### The work function and density of states near the Fermi level of films that contain silicon

This table gives 17 films that contain silicon and their work function and density of states near the Fermi level. All values come from revPBE calculations run in VASP. The calculations used structures relaxed beforehand with PBEsol.

| crystal | crystal structure | film | work function (eV) | DOS within 0.2 eV of the Fermi level (states/eV per atom) |
|---|---|---|---|---|
| Cu3Si(100) | I4/mmm | 7.2 Å | 4.5 | 0.3 |
| VReSi4(100) | C2/m | 19.1 Å | 4.4 | 0.4 |
| NiSi(001) | Pnma | 11.0 Å | 4.3 | 0.4 |
| PdPtSi2(100) | Pmn2_1 | 7.1 Å | 4.7 | 0.4 |
| CoPtSiGe(001) | P2_1 | 11.0 Å | 5.0 | 0.4 |
| Si2GeC(11-20) | R3m | 5.3 Å | 4.9 | 0.5 |
| ZrHfSi2(100) | P2_1/c | 12.2 Å | 4.2 | 0.5 |
| CoSi2(311) | fluorite | 9.6 Å | 4.8 | 0.5 |
| TiNbSi4(110) | F222 | 8.3 Å | 4.0 | 0.5 |
| Si2As3P5(11-20) | – | 9 Å, Si at the surface | 4.9 | 0.5 |
| WSiGe(100) | C2/m | 8.3 Å | 4.3 | 0.5 |
| NbSi2(0001) | P6_222 | 4.4 Å | 4.2 | 0.6 |
| HfTiSi2(100) | Pmn2_1 | 7.4 Å | 3.6 | 0.6 |
| TiSi2(001) | Cmcm | 3.6 Å | 4.2 | 0.7 |
| TaSi2(0001) | P6_422 | 8.7 Å | 4.1 | 0.7 |
| LaMnSi(100) | P4/nmm | 10.0 Å | 2.7 | 0.8 |
| Ti2SiGe(010) | P-6m2 | 5.2 Å | 3.7 | 0.9 |

- The smallest work function is found for LaMnSi(100), with 2.7 eV. The largest is found for CoPtSiGe(001), with 5.0 eV.
- The table shows a tendency. The larger the work function, the lower the density of states near the Fermi level, in most cases.
- The tendency does not hold for Si2GeC(11-20) and NiSi(001). The work function of Si2GeC(11-20) is larger: 4.9 eV against 4.3 eV. But its density of states near the Fermi level is higher: 0.5 states/eV per atom against 0.4 states/eV per atom.
- The 4 crystals that contain titanium have a mean work function of 3.9 eV. The others have a mean of 4.4 eV.